## Net spin moment per atom and volume per atom of crystals of three elements

SIESTA calculations with revPBE give the net spin moment per atom and volume per atom of the 6 crystals of three elements listed here.

| crystal | structure | net moment per atom (μB) | volume per atom (Å³) |
|---|---|---|---|
| MnCd3O4 | P4/mmm | 0.0 | 13.43 |
| Sr2VO4 | I4/mmm | 0.1 | 13.71 |
| HfCo3P2 | P6/mmm | 0.2 | 12.62 |
| Co4Si3Ge | Pm | 0.2 | 12.30 |
| CaMnO3 | Pnma | 0.6 | 10.84 |
| BiFeO3 | Pnma | 0.9 | 12.58 |

Sr2VO4 has the largest volume per atom (13.71 Å³), CaMnO3 the smallest (10.84 Å³). Where the volume per atom is larger, the net spin moment per atom is usually smaller. Sr2VO4 and MnCd3O4 run against this trend. The volume per atom of Sr2VO4 is larger (13.71 Å³ against 13.43 Å³), but its net spin moment per atom is larger (0.1 μB against 0.0 μB). Densities from revPBE are usually slightly too low, since its volumes are slightly larger than measured.